### Calculated formation energy, density and volume per atom of crystals of space group P6_3mc that contain nitrogen

This table collects calculated formation energy, density and volume per atom for 9 crystals of space group P6_3mc that contain nitrogen. The calculations were carried out in GPAW with r2SCAN. The column for mean atomic mass follows from the formula alone and did not need any calculation.

| crystal | formation energy (eV/atom) | mean atomic mass (u) | density (g/cm³) | volume per atom (Å³) |
|---|---|---|---|---|
| Al2BN3 | -1.20 | 17.8 | 3.28 | 9.01 |
| MoN | -0.51 | 55.0 | 9.09 | 10.04 |
| NaSnN | -0.17 | 51.9 | 4.96 | 17.38 |
| CuCSN | 0.11 | 30.4 | 2.97 | 17.03 |
| RuMoCN | 0.17 | 55.8 | 8.96 | 10.34 |
| RuWCN | 0.22 | 77.7 | 12.29 | 10.51 |
| AgSnN | 0.40 | 80.2 | 8.11 | 16.42 |
| CuSiSN | 0.50 | 34.4 | 2.91 | 19.64 |
| CuGeSN | 0.71 | 45.6 | 3.71 | 20.40 |

There is a general tendency for the formation energy to be higher where the volume per atom is larger. NaSnN and RuWCN are a case where the tendency fails, since NaSnN has the larger volume per atom (17.38 Å³ compared with 10.51 Å³) but a formation energy that is lower (-0.17 eV/atom compared with 0.22 eV/atom).

It should be remembered that these calculations cannot tell us whether every one of these crystals can be made. Some are known only on paper.